Crystals of space group P3m1 that contain germanium and their band gaps

Below you'll find the band gaps of 6 crystals of space group P3m1 that contain germanium. Everything was calculated in FLEUR at the WC level. Before any of this, the crystal structures were relaxed using PBEsol. The mean atomic mass follows directly from the chemical formula, so no calculation was needed for it.

\begin{tabular}{lrr}
\hline
crystal & mean atomic mass (u) & band gap (eV) \\
\hline
SiGe5 & 65.2 & 0.216 \\
CaGaGeH & 45.9 & 0.320 \\
ZrSiGe2 & 66.1 & 0.000 \\
Si5Ge3 & 44.8 & 0.280 \\
SiGe7 & 67.1 & 0.000 \\
SiGe2Pb & 95.1 & 0.000 \\
\hline
\end{tabular}

Crystals with a larger band gap mostly have a lower mean atomic mass. It doesn't hold for CaGaGeH compared with Si5Ge3. Its band gap is larger (0.320 eV against 0.280 eV), yet its mean atomic mass, at 45.9 u, is higher than that of Si5Ge3, at 44.8 u.